Maximum gap near the Fermi level and change in volume per atom of point defects in crystals that contain germanium

The table lists maximum gap near the Fermi level and change in volume per atom for 8 point defects in crystals that contain germanium, calculated with PBEsol in the unnamed code.

| crystal | crystal structure | defect | max. gap near the Fermi level (eV) | change in volume (%) |
|---|---|---|---|---|
| Si3GeO8 | C2 | Al-doped, cell of 48 atoms | 4.58 | 2.10 |
| Si2GeO6 | C2 | Ga-doped, cell of 36 atoms | 4.50 | 1.43 |
| GeTe | R3m | Pb-doped, cell of 54 atoms | 0.46 | 1.08 |
| TiSiGeSnO8 | Imm2 | N-doped, cell of 36 atoms | 0.93 | 0.64 |
| In2Ge2O7 | Fd-3m | B-doped, cell of 44 atoms | 0.92 | 0.56 |
| Si3Ge | R3m | 4.17% Ga, +1% biaxial strain in the (0001) plane | 0.36 | 0.39 |
| ScGaSiGeO7 | P1 | B-doped, cell of 44 atoms | 3.34 | -2.76 |
| Si6Ge7Sn | C2 | 16.7% B | 0.31 | -5.94 |

The largest maximum gap near the Fermi level in the table belongs to Al-doped Si3GeO8 (4.58 eV), the smallest to Si6Ge7Sn with 16.7% B (0.31 eV). In general, where the change in volume per atom is larger, the maximum gap near the Fermi level is larger too. Pb-doped GeTe and B-doped ScGaSiGeO7 deviate from this tendency. Pb-doped GeTe has the larger change in volume per atom of the two (1.08 % against -2.76 %), yet its maximum gap near the Fermi level is smaller than that of B-doped ScGaSiGeO7 (0.46 eV against 3.34 eV). For the subset of 5 crystals that contain oxygen, the average maximum gap near the Fermi level is 2.85 eV. The complementary subset averages 0.38 eV.